This exercise uses 11 crystals of space group I4_1/amd. Their refractive index, maximum zone-centre phonon frequency without LO shift and band gap come from calculations with r2SCAN+D3(BJ) in the unnamed code.

```
crystal	long-wavelength refractive index	max. phonon at Γ, no LO shift (cm⁻¹)	band gap (eV)
HfSiO4	1.9	1034	6.03
ZrSiO4	2.0	1020	5.28
TaBO4	2.2	1011	4.08
NbBO4	2.3	994	3.15
BSbO4	2.0	984	2.51
PaYO4	2.2	669	3.25
TiO2	2.5	637	2.52
ZrO2	2.0	624	4.50
BaCu2O2	2.4	616	1.59
HfSiS4	2.8	596	2.06
HfSiSe4	3.1	479	1.15
```

The maximum zone-centre phonon frequency without LO shift and the band gap mostly rise together. A crystal with a higher maximum zone-centre phonon frequency without LO shift usually has a larger band gap. Compare NbBO4 and ZrO2. The maximum zone-centre phonon frequency without LO shift is higher for NbBO4, 994 cm⁻¹ against 624 cm⁻¹. Still, the band gap of NbBO4 is smaller, 3.15 eV against 4.50 eV.

Split the table in two. The 3 crystals that contain boron have a mean maximum zone-centre phonon frequency without LO shift of 996 cm⁻¹. The rest have 709 cm⁻¹. The maximum zone-centre phonon frequency without LO shift of ZrO2 is 624 cm⁻¹, close to the 616 cm⁻¹ of BaCu2O2. The band gap, however, is 4.50 eV for ZrO2 and 1.59 eV for BaCu2O2. The maximum zone-centre phonon frequency without LO shift ranges from 479 cm⁻¹ for HfSiSe4 to 1034 cm⁻¹ for HfSiO4.